## Crystals of space group I4_1/amd: elastic constant C13, bulk modulus and elastic constant C44

Listed: 10 crystals of space group I4_1/amd, with their elastic constant C13, bulk modulus and elastic constant C44 from PET-OMAD-S calculations in UPET 0.3.1. Unlike the other columns, the mean atomic mass is not a result of the calculations but of the formula.

```
crystal	C13 (GPa)	bulk modulus (GPa)	C44 (GPa)	mean atomic mass (u)
WB	217	313	201	97.33
MoB	182	283	184	53.38
CrB	146	277	200	31.40
ScPO4	114	158	96	23.32
YAsO4	91	133	61	37.97
NbAl	71	134	48	59.94
AlAg	62	99	14	67.43
TiAl	56	105	55	37.42
YVS4	40	57	20	44.68
Sn	31	54	17	118.71
```

Bulk modulus and elastic constant C13 mostly rise together: a higher bulk modulus usually means a higher elastic constant C13. Counterexample: NbAl and YAsO4. Bulk modulus: 134 GPa and 133 GPa. Elastic constant C13: 71 GPa and 91 GPa. So NbAl has the higher bulk modulus and yet the lower elastic constant C13.